# Formation energy and elastic constant C13 for a set of crystals of three elements

For 11 crystals of three elements, formation energy and elastic constant C13 were calculated with SevenNet-0 using SevenNet 0.13.0. The results are given below. The column for mean atomic mass is computed from the formula alone.

| crystal | formation energy (eV/atom) | C13 (GPa) | mean atomic mass (u) |
|---|---|---|---|
| TiSiO4 (P-42_1m) | −2.769 | 180.5 | 23 |
| Mg3SO2 (P-3m1) | −2.083 | 37.9 | 23 |
| Sc6InN7 (R-3m) | −1.640 | 101.6 | 34 |
| ScAlN2 (P3m1) | −1.489 | 120.0 | 25 |
| YAlN2 (P3m1) | −1.247 | 98.0 | 36 |
| NiPtGe3 (P3m1) | −0.237 | 103.3 | 94 |
| TaNbCo4 (P-6m2) | −0.216 | 169.8 | 85 |
| InAuSn (P4/nmm) | −0.215 | 41.8 | 144 |
| K2ZnH4 (I4/mmm) | −0.168 | 21.0 | 21 |
| MnHI (P6_3/mmc) | −0.087 | −0.8 | 61 |
| Ba3Na2Sr3 (R3m) | 0.012 | 13.0 | 90 |

Formation energy and elastic constant C13 tend to move in opposite directions here. Crystals with a higher formation energy mostly show a lower elastic constant C13. The tendency does not hold for TaNbCo4 compared with Mg3SO2. With formation energy values of −0.216 eV/atom and −2.083 eV/atom, their elastic constants C13 are 169.8 GPa and 37.9 GPa, so the elastic constant C13 of TaNbCo4 is higher. The elastic constant C13 ranges from −0.8 GPa for MnHI to 180.5 GPa for TiSiO4.